Band gaps of crystals that contain oxygen

The band gaps in this table were calculated for 12 crystals that contain oxygen with r2SCAN. The calculations were run in GPAW. Unlike the other columns, the mean atomic mass comes from the formula alone and not from the calculations.

```json
[
  {"crystal": "TiVO4 (I4_1md)", "band gap (eV)": 0.0, "mean atomic mass (u)": 27},
  {"crystal": "TiSiGe2O8 (Cmmm)", "band gap (eV)": 2.2, "mean atomic mass (u)": 29},
  {"crystal": "SrV2O6 (Fm-3m)", "band gap (eV)": 0.2, "mean atomic mass (u)": 32},
  {"crystal": "Sc2ZnGeO6 (P4/mmm)", "band gap (eV)": 0.0, "mean atomic mass (u)": 32},
  {"crystal": "NaLaZr2O6 (I-42m)", "band gap (eV)": 4.3, "mean atomic mass (u)": 44},
  {"crystal": "TaVO5 (Cmcm)", "band gap (eV)": 1.4, "mean atomic mass (u)": 45},
  {"crystal": "WMoO6 (Fm-3m)", "band gap (eV)": 0.5, "mean atomic mass (u)": 47},
  {"crystal": "BaRu2O6 (P-31m)", "band gap (eV)": 0.0, "mean atomic mass (u)": 48},
  {"crystal": "HfTiO4 (P-4m2)", "band gap (eV)": 2.8, "mean atomic mass (u)": 48},
  {"crystal": "BaSrZr2O6 (Pmma)", "band gap (eV)": 3.9, "mean atomic mass (u)": 50},
  {"crystal": "WO2 (Pbcn)", "band gap (eV)": 0.0, "mean atomic mass (u)": 72},
  {"crystal": "BiO2 (P4_2/mnm)", "band gap (eV)": 0.0, "mean atomic mass (u)": 80}
]
```

No clear connection between the band gap and the mean atomic mass can be seen among these crystals.